Values of density, volume per atom and lattice parameter c in a set of crystals of space group Pmn2_1 that contain germanium

We calculated the density, volume per atom and lattice parameter c of 7 crystals of space group Pmn2_1 that contain germanium with PBE, using Quantum ESPRESSO 7.5, and list them in the following table.

```
crystal  density (g/cm³)  volume per atom (Å³)   c (Å)
ZrPtGe2            9.880                 18.13  5.6153
Ni2SiGe            6.981                 12.97  5.7338
Pt2SiGe           12.689                 16.06  6.0534
NiPdGe2            8.469                 15.21  6.0947
Pd2SiGe            8.226                 15.82  6.2760
AuPdGe2           10.287                 18.11  6.4324
PdRuGe2            9.359                 15.65  6.6315
```

- Crystals with a higher density tend to have a larger volume per atom as well.
- Compared with ZrPtGe2, Pt2SiGe has a higher density (12.689 g/cm³ versus 9.880 g/cm³) and yet a smaller volume per atom (16.06 Å³ versus 18.13 Å³).
- Density equals the mean atomic mass divided by the volume per atom. With mass in u and volume in Å³, multiplying by 1.6605 gives g/cm³.
- The mean volume per atom is 14.95 Å³ among the 3 crystals that contain silicon and 16.77 Å³ among the rest.
- Going down the group, the volume per atom rises at each step: Ni2SiGe 12.97 Å³, Pd2SiGe 15.82 Å³, Pt2SiGe 16.06 Å³.